### Minimum optical phonon frequency and bulk modulus across a set of crystals of space group P3m1 that contain iodine

The table lists the minimum optical phonon frequency and bulk modulus of 8 crystals of space group P3m1 that contain iodine, all calculated with SevenNet-l3i5+D3(BJ) in SevenNet 0.13.0.

| crystal | min. optical phonon at Γ (cm⁻¹) | bulk modulus (GPa) |
|---|---|---|
| Pb2I3Br | 13.4 | 12.7 |
| Sr2I3Br | 18.4 | 12.4 |
| CaPb2I6 | 11.0 | 12.6 |
| Sn2I3Br | 13.6 | 13.3 |
| ZnPb2I6 | 10.1 | 16.4 |
| Ca2I3Br | 17.1 | 13.8 |
| CuAgI2 | 22.1 | 35.7 |
| CdPb2I6 | 10.4 | 13.6 |

CuAgI2 has the highest minimum optical phonon frequency in the table, 22.1 cm⁻¹, while ZnPb2I6 has the lowest, 10.1 cm⁻¹. In this table, minimum optical phonon frequency and bulk modulus show no clear relation. Averaged over the 4 crystals that contain lead, the minimum optical phonon frequency is 11.2 cm⁻¹, against 17.8 cm⁻¹ for the rest.